Table of elastic constant C33 and longitudinal speed of sound for a set of crystals of four elements

For 21 crystals of four elements, the elastic constant C33 and longitudinal speed of sound have been calculated with PET-MAD-S 1.6+D3(BJ), using UPET. The results are collected in the table below.

```
crystal	C33 (GPa)	longitudinal speed of sound (km/s)
InBPN (P3m1)	367.46	6.43
Al3Ga3WO12 (R3)	332.48	7.70
Ti2Pt2SiGe (P-4m2)	240.00	5.26
Li2VBiO6 (R3)	230.02	5.70
Al5SbAs3P (R3m)	138.98	5.68
SrCa2AsN (P4/mmm)	136.77	5.82
Zn4HgSe2S3 (R3m)	130.13	4.33
AlGa3TlAs5 (R3m)	129.07	4.38
Al3GaBiAs3 (R3m)	128.99	4.67
Zn2CdHgS4 (R3m)	124.81	4.17
Ga2InSbAs2 (P3m1)	120.16	4.13
GaIn2As2N (I-4m2)	110.07	4.66
BaCaNCl (R3m)	102.38	4.69
MgScS2I (I-4m2)	100.47	4.84
Mg3CdSeS3 (P3m1)	92.51	5.12
BaZnPF (P4/nmm)	84.04	4.50
Cd3Hg2Se2S3 (R3m)	82.33	3.44
In4SbAsP2 (P-4m2)	80.12	4.17
GaInAg2S4 (I-4)	67.55	4.09
Cs4RbCa2As3 (I4/mmm)	39.63	3.10
Rb4TiPtH12 (P-3m1)	34.71	3.21
```

The longitudinal speed of sound ranges from 3.10 km/s for Cs4RbCa2As3 to 7.70 km/s for Al3Ga3WO12. A higher elastic constant C33 is, for the most part, accompanied by a higher longitudinal speed of sound. One departure from the trend concerns Zn4HgSe2S3 and Mg3CdSeS3. With an elastic constant C33 of 130.13 GPa, Zn4HgSe2S3 lies above Mg3CdSeS3 at 92.51 GPa, but its longitudinal speed of sound, 4.33 km/s, is lower than that of Mg3CdSeS3, 5.12 km/s. For the 4 entries that contain aluminium, the mean longitudinal speed of sound amounts to 5.61 km/s, as against 4.57 km/s for the remainder.